For 12 carbon interstitials in crystals that contain nitrogen, the maximum shift of a host atom and defect formation energy were calculated with MACE-MPA-0, using MACE. The results are gathered in the table below.

\begin{tabular}{lrrrr}
\hline
crystal & crystal structure & defect & max. shift of a host atom (Å) & defect formation energy (eV) \\
\hline
Zr3CN & R-3 & C interstitial, cell of 31 atoms & 0.129 & -1.1 \\
Nb6CN2 & P-3m1 & C interstitial, cell of 37 atoms & 0.158 & -0.6 \\
Fe3N & P6\_322 & C interstitial, cell of 25 atoms & 0.065 & 0.1 \\
TaNbCN & P3m1 & C interstitial, cell of 37 atoms & 0.049 & 2.0 \\
InN & rock salt & C interstitial, cell of 33 atoms & 0.620 & 2.9 \\
TaVN2 & P-6m2 & C interstitial, cell of 37 atoms & 0.823 & 2.9 \\
Hf5C4N & R-3m & C interstitial, cell of 31 atoms & 0.610 & 4.0 \\
Hf2NbCN2 & P3m1 & C interstitial, cell of 25 atoms & 0.170 & 4.1 \\
Hf3CN2 & P2\_1/m & C interstitial, cell of 25 atoms & 1.155 & 4.2 \\
TaWMoN3 & P3m1 & C interstitial, cell of 25 atoms & 0.641 & 4.3 \\
TaNb2N3 & P-6m2 & C interstitial, cell of 25 atoms & 0.878 & 4.5 \\
WN & WC type & C interstitial, cell of 37 atoms & 0.654 & 4.7 \\
\hline
\end{tabular}

The maximum shift of a host atom ranges from 0.049 Å for the C interstitial in TaNbCN to 1.155 Å for the C interstitial in Hf3CN2. Crystals with a higher defect formation energy tend to have a larger maximum shift of a host atom as well. An exception is the C interstitial in WN. Its defect formation energy (4.7 eV) is higher than that of the C interstitial in Hf3CN2 (4.2 eV), while its maximum shift of a host atom (0.654 Å) is smaller than that of the C interstitial in Hf3CN2 (1.155 Å).